**Calculated band gap, ionisation energy and electron affinity of films with (11-20) faces**

Using PBE+D3(BJ) calculations run in VASP, the band gap, ionisation energy and electron affinity were determined for 13 films with (11-20) faces. The results are shown below. The geometries were taken from an earlier relaxation with PBE.

```
crystal	crystal structure	film	band gap (eV)	ionisation energy (eV)	electron affinity (eV)
Si3C(11-20)	P3m1	6.8 Å	0.19	4.7	4.501
SiGe2C(11-20)	P3m1	7.2 Å	0.21	4.7	4.495
InN(11-20)	wurtzite	7.2 Å	0.52	5.3	4.813
AlInSbP(11-20)	P3m1	8.5 Å	0.94	4.9	3.931
AlIn2SbAs2(11-20)	P3m1	8.7 Å	0.97	4.9	3.946
Al2AsP(11-20)	R3m	7.9 Å	1.26	5.5	4.273
AlGa2SbAs2(11-20)	P3m1	4.2 Å	1.44	5.2	3.761
ZnAlInO4(11-20)	R3m	8.2 Å	1.64	6.1	4.416
GaAlAs2(11-20)	R3m	4.1 Å	1.74	5.4	3.684
CdZnS2(11-20)	R3m	6.0 Å	2.02	6.0	3.943
ZnHgSeS(11-20)	P3m1	4.1 Å	2.04	6.0	3.939
AlBiO3(11-20)	R3c	10.8 Å	2.37	5.7	3.360
Sr2ClF3(11-20)	R3m	4.2 Å	5.08	6.7	1.648
```

Of the crystals listed, Sr2ClF3(11-20) has the largest band gap (5.08 eV), while the smallest band gap belongs to Si3C(11-20) (0.19 eV). The band gap and the ionisation energy broadly rise together. Where the band gap is larger, the ionisation energy is usually higher too. Comparing AlBiO3(11-20) with ZnAlInO4(11-20) shows a departure from the tendency: AlBiO3(11-20) has the larger band gap (2.37 eV versus 1.64 eV) but the lower ionisation energy (5.7 eV versus 6.1 eV).